Computed mean nearest-neighbour distance, formation energy and density for crystals of four elements

Listed below are the mean nearest-neighbour distance, formation energy and density of 9 crystals of four elements. All values were calculated with r2SCAN in VASP 6.6.1.

| crystal | mean nearest-neighbour distance (Å) | formation energy (eV/atom) | density (g/cm³) |
|---|---|---|---|
| Ga4In2SbAs5 (P3m1) | 2.522 | −0.338 | 5.414 |
| Zn3Be2Se4S (R3m) | 2.301 | −0.859 | 4.679 |
| ZnSnTeSe (Pm) | 2.540 | −0.385 | 5.322 |
| Mg3Zn3Cd2S8 (Cmm2) | 2.402 | −1.175 | 3.531 |
| Ir2RuWO8 (Cmm2) | 1.952 | −1.334 | 10.088 |
| K2Mg2SbAs (Imma) | 3.020 | −0.789 | 3.034 |
| SiGeSn2S8 (Pmmm) | 2.400 | −0.204 | 3.853 |
| K2TeOF4 (Cmcm) | 2.169 | −2.479 | 3.568 |
| Rb2BiAsO6 (Fm-3m) | 2.106 | −1.225 | 6.795 |

Crystals with a larger mean nearest-neighbour distance tend to have a higher formation energy. One exception is K2Mg2SbAs, whose mean nearest-neighbour distance (3.020 Å) is larger than that of SiGeSn2S8 (2.400 Å) while its formation energy (−0.789 eV/atom) is lower than that of SiGeSn2S8 (−0.204 eV/atom). The formation energy is highest for SiGeSn2S8 (−0.204 eV/atom) and lowest for K2TeOF4 (−2.479 eV/atom). Averaged over the 3 crystals that contain oxygen, the formation energy is −1.679 eV/atom. The remaining crystals average −0.625 eV/atom.